**Crystals that contain indium: band gap, volume per atom, effective electron mass and formation energy**

Below, 7 crystals that contain indium are listed together with their band gap, volume per atom, effective electron mass and formation energy. All values were obtained from calculations with PBE+D3(BJ) in GPAW 26.7.0.

| crystal | band gap (eV) | volume per atom (Å³) | electron mass (mₑ) | formation energy (eV/atom) |
|---|---|---|---|---|
| LiInPCl (R3m) | 1.016 | 22.19 | 0.46 | -0.81 |
| In2NCl (Pmn2_1) | 1.088 | 24.00 | 0.33 | -0.17 |
| LiInS2 (P3m1) | 0.721 | 22.24 | 0.18 | -0.96 |
| GaInS2 (Pm) | 1.020 | 23.71 | 0.18 | -0.66 |
| Ga5InTe6 (Cm) | 0.715 | 30.54 | 0.15 | -0.30 |
| Ga4In2Se3S3 (Cm) | 0.855 | 24.57 | 0.14 | -0.60 |
| Ga5InSe6 (Cm) | 0.662 | 25.33 | 0.10 | -0.55 |

With 1.088 eV, the band gap of In2NCl is the largest in the table. That of Ga5InSe6, 0.662 eV, is the smallest. A larger effective electron mass is in general accompanied by a larger band gap. The tendency is not followed by LiInPCl and In2NCl. Although the effective electron mass of LiInPCl is larger (0.46 mₑ against 0.33 mₑ), its band gap is smaller than that of In2NCl (1.016 eV against 1.088 eV). Band gaps calculated with PBE+D3(BJ) are usually smaller than measured ones.